The shear modulus and elastic constant C12 of 16 crystals of space group F-43m were determined by PET-OMAD-S calculations in UPET and are presented below.

<table>
<tr><th>crystal</th><th>shear modulus (GPa)</th><th>C12 (GPa)</th></tr>
<tr><td>ZrSi5N8</td><td>130</td><td>234.30</td></tr>
<tr><td>TiAlIrRu</td><td>125</td><td>137.14</td></tr>
<tr><td>TaNbRuW</td><td>100</td><td>171.46</td></tr>
<tr><td>Hf5GeN8</td><td>99</td><td>160.65</td></tr>
<tr><td>TiAlAgIr</td><td>43</td><td>164.71</td></tr>
<tr><td>ReTeS</td><td>39</td><td>66.67</td></tr>
<tr><td>TaCuW2</td><td>36</td><td>229.27</td></tr>
<tr><td>Li2GaPt</td><td>33</td><td>78.41</td></tr>
<tr><td>Li2AlPd</td><td>30</td><td>60.21</td></tr>
<tr><td>MgAl4CdS8</td><td>30</td><td>72.55</td></tr>
<tr><td>Li2GaPd</td><td>28</td><td>65.29</td></tr>
<tr><td>TaAlAgRu</td><td>22</td><td>186.94</td></tr>
<tr><td>Li2InPd</td><td>19</td><td>60.85</td></tr>
<tr><td>CaLiAlAg</td><td>11</td><td>41.12</td></tr>
<tr><td>Na2CdPb</td><td>11</td><td>23.02</td></tr>
<tr><td>GaIn4CuS8</td><td>8</td><td>60.48</td></tr>
</table>

- Among the crystals considered, ZrSi5N8 has the highest shear modulus (130 GPa), while GaIn4CuS8 has the lowest (8 GPa).
- With some exceptions, the crystals with a higher elastic constant C12 also show a higher shear modulus.
- This tendency is not without exceptions. Although TaAlAgRu has the higher elastic constant C12 (186.94 GPa against 66.67 GPa for ReTeS), its shear modulus of 22 GPa is lower than that of ReTeS, 39 GPa.
- Substitution down a single group, as in Li2AlPd 30 GPa, Li2GaPd 28 GPa, Li2InPd 19 GPa, lowers the shear modulus at each step.
- Crystals that contain ruthenium, 3 in number, show a mean shear modulus of 82 GPa, whereas the others show a mean of 40 GPa.

Calculations of this sort leave open whether all the crystals can be produced, as some of them have not been realised beyond theory.